Table 1 lists the electron affinity, band gap and ionisation energy of 9 films that contain gallium. I calculated all values with vdW-DF2 in SIESTA. I took the crystal structures from earlier relaxations performed with PBEsol.

| crystal | crystal structure | film | electron affinity (eV) | band gap (eV) | ionisation energy (eV) |
|---|---|---|---|---|---|
| Ga2O3(100) | C2/m | 11.9 Å | 5.27 | 2.1 | 7.40 |
| InGaZnO4(11-20) | R3m | 6.6 Å | 4.98 | 1.7 | 6.63 |
| GaAgSe2(110) | I-42d | 6.3 Å | 4.46 | 1.5 | 5.99 |
| GaN(10-10) | wurtzite | 8.3 Å | 4.30 | 1.6 | 5.91 |
| GaInN2(010) | Cm | 8.4 Å | 4.94 | 0.8 | 5.70 |
| Al2Ga2InP5(11-20) | R3m | 7.8 Å | 4.12 | 1.5 | 5.61 |
| AlGaInN3(11-20) | P3m1 | 8.1 Å | 4.54 | 1.0 | 5.51 |
| GaInP2(110) | I-42d | 8.0 Å | 4.10 | 1.4 | 5.48 |
| GaInSbAs(11-20) | R3m | 4.3 Å | 3.79 | 1.2 | 4.96 |

I find the largest electron affinity for Ga2O3(100) (5.27 eV) and the smallest electron affinity for GaInSbAs(11-20) (3.79 eV). I observe a general tendency for the ionisation energy to be higher in crystals whose electron affinity is larger, with some exceptions. An exception is GaInN2(010): its electron affinity of 4.94 eV is larger than that of GaAgSe2(110) (4.46 eV), but its ionisation energy is lower, 5.70 eV compared with 5.99 eV.